For 9 crystals that contain carbon, the mean nearest-neighbour distance, density and formation energy were calculated with r2SCAN, using GPAW, and the results are collected in the following table.

| crystal | structure | mean nearest-neighbour distance (Å) | density (g/cm³) | formation energy (eV/atom) |
|---|---|---|---|---|
| Si5Sn2C3 | Cm | 2.02 | 4.321 | 0.31 |
| CaAs2C | R-3m | 2.08 | 2.787 | 0.12 |
| SrLi4CS | P-6m2 | 2.27 | 2.123 | -0.23 |
| TaNb3C4 | Pm-3m | 2.24 | 9.419 | -0.71 |
| Ti4Nb2CN | P-3m1 | 2.32 | 5.913 | -0.74 |
| TiTaNb2C4 | P2/m | 2.21 | 8.770 | -0.82 |
| Sc3InC | Pm-3m | 2.46 | 4.637 | -0.86 |
| HfTaC2 | R-3m | 2.26 | 13.527 | -0.98 |
| ZrC | rock salt | 2.35 | 6.574 | -1.07 |

Crystals with a larger mean nearest-neighbour distance are generally found to have a lower formation energy, although the trend is not followed in every case. If SrLi4CS is compared with TiTaNb2C4, the tendency is seen to be reversed. The mean nearest-neighbour distance of SrLi4CS (2.27 Å) is larger than that of TiTaNb2C4 (2.21 Å), whereas its formation energy (-0.23 eV/atom) is higher than that of TiTaNb2C4 (-0.82 eV/atom).